Density and Debye temperature of crystals of space group P6_3/mmc, calculated values

For this sheet I ran PBEsol calculations in GPAW 26.7.0 on 6 crystals of space group P6_3/mmc. The table gives the resulting density and Debye temperature.

<table>
<tr><th>crystal</th><th>density (g/cm³)</th><th>elastic Debye temperature (K)</th></tr>
<tr><td>NaAuSe</td><td>7.3</td><td>148</td></tr>
<tr><td>RbBiTe2</td><td>6.1</td><td>154</td></tr>
<tr><td>BaLiBi</td><td>6.0</td><td>201</td></tr>
<tr><td>Al</td><td>2.8</td><td>435</td></tr>
<tr><td>TiBeSi</td><td>3.8</td><td>759</td></tr>
<tr><td>AlN</td><td>3.5</td><td>916</td></tr>
</table>

I find the highest density for NaAuSe (7.3 g/cm³) and the lowest for Al (2.8 g/cm³). The density and the Debye temperature tend to move in opposite directions: where the density is higher, the Debye temperature is mostly lower. I note an exception in TiBeSi and Al: TiBeSi has the higher density (3.8 g/cm³, against 2.8 g/cm³ for Al), while its Debye temperature of 759 K is higher than the 435 K of Al.